Calculations with PBE in VASP gave the band gap, shear modulus and bulk modulus shown here. The set covers 11 crystals that contain arsenic.

```
crystal	structure	band gap (eV)	shear modulus (GPa)	bulk modulus (GPa)
Al3AsP2	Cmc2_1	1.88	43	76
Al4SbAs3	Pmm2	0.83	36	62
Al3InSbAs2P	Pmm2	0.81	34	60
Fe2SbAsS2	Pc	0.61	101	128
B6Sb3AsP2	P31m	0.28	105	118
Al6Sb3AsP2	P31m	0.24	34	60
Al3Ga3Sb3AsP2	P31m	0.17	35	59
GaAs	rock salt	0.00	22	71
Sr2AsH	P4/mmm	0.00	25	36
AlInBiAs	Pmm2	0.00	22	43
In4Sb2AsP	Pm	0.00	21	44
```

A larger band gap usually goes with a higher shear modulus in this table. Compare Al4SbAs3 and B6Sb3AsP2. Al4SbAs3 has the larger band gap, 0.83 eV against 0.28 eV. Its shear modulus, 36 GPa, is still lower than the 105 GPa of B6Sb3AsP2.

Band gaps from PBE tend to be smaller than measured band gaps.